**Volume per atom, density and formation energy, computed for crystals that contain indium**

This table covers 13 crystals that contain indium. Their volume per atom, density and formation energy were calculated with PET-OMAD-S using UPET 0.3.1. Being fixed by the formula, the mean atomic mass is listed for reference and was not calculated.

| crystal | volume per atom (Å³) | density (g/cm³) | mean atomic mass (u) | formation energy (eV/atom) |
|---|---|---|---|---|
| MgIn4CdSe8 (F-43m) | 26.0 | 5.6 | 87.70 | -0.6109 |
| Ga2In4Sb3As3 (Cm) | 29.3 | 5.6 | 99.06 | -0.1282 |
| Ga2In2AsP3 (R3m) | 23.4 | 4.8 | 67.12 | -0.2455 |
| Sc2InN3 (C2/m) | 11.6 | 5.9 | 41.13 | -1.3141 |
| AlGa2InS6 (R3) | 18.7 | 4.2 | 47.36 | -0.6896 |
| In4P3N (Amm2) | 22.7 | 5.2 | 70.78 | -0.0498 |
| AlIn3SbP3 (Pmm2) | 26.1 | 4.7 | 73.27 | -0.2018 |
| InPd2 (Pnma) | 16.2 | 11.2 | 109.22 | -0.5325 |
| AlGaIn2Sb2As2 (Pm) | 28.5 | 5.2 | 89.96 | -0.1737 |
| Sc3InN4 (C2/m) | 11.5 | 5.5 | 38.21 | -1.5067 |
| LiInCuAu (F-43m) | 15.2 | 10.5 | 95.57 | -0.2826 |
| In3Sb2P (I-4m2) | 31.3 | 5.5 | 103.16 | -0.0824 |
| Y2AlInN4 (Pmm2) | 12.4 | 6.3 | 46.96 | -1.0977 |

The volume per atom ranges from 11.5 Å³ for Sc3InN4 to 31.3 Å³ for In3Sb2P. A higher formation energy goes, on the whole, with a larger volume per atom.

In4P3N runs against this tendency: its formation energy of -0.0498 eV/atom is higher than that of AlIn3SbP3 (-0.2018 eV/atom), yet its volume per atom, 22.7 Å³, is smaller than the 26.1 Å³ of AlIn3SbP3. Among the 4 crystals that contain antimony, the volume per atom averages 28.8 Å³. The remaining crystals average 17.5 Å³.